# Computed electron affinity, ionisation energy and band gap for films that contain oxygen

For each of 12 films that contain oxygen, the table shows the electron affinity, ionisation energy and band gap. These are calculated values (PBE+U, SIESTA 5.4.2). The geometries used here had been relaxed with PBE first.

```
crystal         crystal structure    film  electron affinity (eV)  ionisation energy (eV)  band gap (eV)
TiZnO3(010)                Pna2_1   7.6 Å                    3.81                     7.0            3.2
TiGe2O6(001)                   C2  17.6 Å                    4.15                     8.0            3.9
Sr2HfTiO6(100)               I4/m  11.3 Å                    2.62                     5.8            3.2
Li2VO3(010)                    Cc   4.2 Å                    2.44                     3.9            1.4
MgTiO3(100)                  C2/m  12.7 Å                    3.69                     7.3            3.6
NaCuO2(100)                  C2/m   5.7 Å                    5.06                     5.9            0.8
HfTiO4(100)                  C2/m  12.2 Å                    2.96                     5.4            2.4
V2Mn2O7(110)                 C2/m   5.1 Å                    4.29                     6.5            2.2
ZrTiO4(100)                Pmn2_1   5.9 Å                    3.15                     7.3            4.1
SrTiO3(100)                I4/mcm   8.3 Å                    3.04                     5.8            2.7
MgCoO2(100)                Pmn2_1   4.9 Å                    3.22                     4.0            0.8
Mg2Ti3O8(100)                C2/m  14.6 Å                    2.73                     5.7            3.0
```

Sr2HfTiO6(100) and NaCuO2(100) have nearly the same ionisation energy (5.8 eV and 5.9 eV) but clearly different band gap (3.2 eV and 0.8 eV). The band gap mostly goes up with the ionisation energy. Compare NaCuO2(100) and HfTiO4(100). The ionisation energy is 5.9 eV for NaCuO2(100) and 5.4 eV for HfTiO4(100), so NaCuO2(100) has the higher ionisation energy. Still, its band gap of 0.8 eV is smaller than the 2.4 eV of HfTiO4(100). V2Mn2O7(110) and Mg2Ti3O8(100) are another exception. V2Mn2O7(110) has the higher ionisation energy (6.5 eV against 5.7 eV), yet its band gap is smaller than that of Mg2Ti3O8(100): 2.2 eV against 3.0 eV. The 8 crystals that contain titanium have a mean band gap of 3.3 eV, the rest one of 1.3 eV.